For 9 films that contain cadmium, the band gap, ionisation energy and electron affinity were calculated with PBE in GPAW 26.7.0 with local orbitals and are given in the table.

| crystal | crystal structure | film | band gap (eV) | ionisation energy (eV) | electron affinity (eV) |
|---|---|---|---|---|---|
| CdS(10-10) | wurtzite | 7.3 Å | 1.658 | 6.0 | 4.358 |
| MgCdSeS(11-20) | P3m1 | 6.3 Å | 2.281 | 6.0 | 3.755 |
| CdMoSnO6(11-20) | P312 | 8.0 Å | 1.438 | 7.2 | 5.772 |
| HgCdSe2(11-20) | P3m1 | 6.6 Å | 1.369 | 5.7 | 4.309 |
| CdSnBiP(11-20) | R3m | 8.9 Å | 0.506 | 4.6 | 4.062 |
| BeCdHgTe3(11-20) | P3m1 | 4.5 Å | 2.044 | 5.4 | 3.309 |
| CdPbTeSe(11-20) | R3m | 8.7 Å | 1.681 | 5.0 | 3.339 |
| Cs2CdCl4(100) | I4/mmm | 8.1 Å | 2.963 | 5.8 | 2.828 |
| CdSiN2(11-20) | R3m | 9.5 Å | 0.291 | 5.0 | 4.660 |

Among these crystals, the band gap is largest for Cs2CdCl4(100) (2.963 eV) and smallest for CdSiN2(11-20) (0.291 eV). Crystals with a larger electron affinity tend to have a smaller band gap. CdS(10-10) and CdSnBiP(11-20) are one exception to this tendency: CdS(10-10) has the larger electron affinity (4.358 eV against 4.062 eV), yet its band gap is larger (1.658 eV against 0.506 eV).